This entry covers 17 point defects in crystals that contain magnesium. Their change in volume per atom and distance to the site's neighbours were calculated with MACE-MPA-0, using MACE.

| crystal | crystal structure | defect | change in volume (%) | mean distance to neighbours (Å) |
|---|---|---|---|---|
| Mg2SiO4 | Imma | Ga-doped, cell of 28 atoms | 0.455 | 2.088 |
| MgZn2O3 | P3m1 | 8.33% Fe | 0.463 | 2.034 |
| MgNiH2 | P4/mmm | Cd-doped, +1% biaxial strain in the (001) plane, cell of 32 atoms | 2.758 | 2.598 |
| MgZnCdS3 | P3m1 | In-doped, cell of 36 atoms | -0.463 | 2.495 |
| Mg4ZnO5 | C2/m | Cl-doped, cell of 30 atoms | 4.990 | 2.389 |
| MgSiN2 | Pna2_1 | 3.12% Se | 2.671 | 2.266 |
| Mg6ZnCdO8 | P2/m | 12.5% F | 5.301 | 2.348 |
| MgZnO2 | I-42d | Ga-doped, +0.75% biaxial strain in the (001) plane, cell of 32 atoms | 0.168 | 1.901 |
| MgZnSnSe4 | I-4 | Ga-doped, cell of 35 atoms | -1.619 | 2.474 |
| LiMg2 | P-3m1 | Pb-doped, cell of 24 atoms | 1.221 | 3.212 |
| MgIn3 | I4/mmm | Zn-doped, cell of 36 atoms | -1.110 | 3.213 |
| Mg2CdAs2 | P-4m2 | 8.33% Ag | 0.048 | 3.107 |
| MgZn3Cd2O6 | P3m1 | 16.7% Al | -1.352 | 1.900 |
| Mg2BiAsO6 | Cmcm | Cl-doped, cell of 40 atoms | 1.928 | 2.628 |
| Mg2Zn3CdO6 | P3m1 | 16.7% Ga | 4.947 | 2.090 |
| MgNi2O4 | I4_1/a | Ga-doped, cell of 28 atoms | -0.116 | 1.896 |
| MgCdO2 | P3m1 | Ga-doped, cell of 36 atoms | 0.259 | 1.923 |

Of all entries, Zn-doped MgIn3 shows the largest distance to the site's neighbours (3.213 Å). The smallest distance to the site's neighbours belongs to Ga-doped MgNi2O4 (1.896 Å). No clear link between distance to the site's neighbours and change in volume per atom appears here. Split the table into the 10 crystals that contain oxygen and the rest. The mean distance to the site's neighbours is 2.120 Å for the first group and 2.766 Å for the second. The distance to the site's neighbours hardly separates Ga-doped Mg2SiO4 (2.088 Å) from Mg2Zn3CdO6 with 16.7% Ga (2.090 Å). The change in volume per atom does, with 0.455 % against 4.947 %.